### Volume per atom and formation energy for a set of crystals that contain lutetium

For 6 crystals that contain lutetium I computed volume per atom and formation energy at the SevenNet-l3i5+D3(BJ) level in SevenNet 0.13.0. The table gives the values.

```
crystal	structure	volume per atom (Å³)	formation energy (eV/atom)
LuScNi2Sb2	R3m	19.11	-0.9495
La2LuYO6	Pm	14.57	-3.5654
NdLu2YO6	R32	14.05	-3.5409
La2LuAlO6	P4/mmm	12.85	-3.3121
LuScIn2O6	I-42m	12.82	-2.1659
LuYSc2O6	R32	12.37	-3.5435
```

No clear connection between the volume per atom and the formation energy shows up in these results.

The results do not establish that all of these crystals can be made. Some of them are only known on paper.